### Mean nearest-neighbour distance and surface energy of films that contain germanium

The mean nearest-neighbour distance and surface energy of 11 films that contain germanium were calculated with MACE-MPA-0, using MACE, and are collected in the table.

| crystal | crystal structure | film | mean nearest-neighbour distance (Å) | surface energy (J/m²) |
|---|---|---|---|---|
| TiSiGe(001) | C2/c | 10.8 Å | 2.571 | 1.48 |
| CoPdGe2(001) | P2_1 | 9.7 Å | 2.454 | 0.85 |
| WMoGe2(10-10) | P-3m1 | 5.4 Å | 2.632 | 1.35 |
| CaMn2Ge2(100) | I4/mmm | 3.9 Å | 2.564 | 1.27 |
| MnNi2Ge(110) | Heusler | 6.1 Å | 2.471 | 1.34 |
| SrCu2Ge2(100) | I4/mmm | 8.4 Å | 2.601 | 0.88 |
| TiGeO4(100) | I-4m2 | 3.7 Å | 1.837 | 0.53 |
| Ni2Ge(11-20) | P6_3/mmc | 4.0 Å | 2.470 | 1.29 |
| LaCoAgGe2(100) | I-4m2 | 6.3 Å | 2.577 | 1.05 |
| GeO2(101) | P4_12_12 | 12.3 Å | 1.782 | 0.78 |
| ScTaGe4(110) | F222 | 8.8 Å | 2.637 | 1.38 |

The lowest surface energy in the table is that of TiGeO4(100) (0.53 J/m²), and the highest surface energy is that of TiSiGe(001) (1.48 J/m²). For the majority of entries, a higher surface energy is accompanied by a larger mean nearest-neighbour distance. MnNi2Ge(110) and SrCu2Ge2(100) depart from this tendency. MnNi2Ge(110) has the higher surface energy (1.34 J/m² against 0.88 J/m²), yet its mean nearest-neighbour distance (2.471 Å) is smaller than that of SrCu2Ge2(100) (2.601 Å).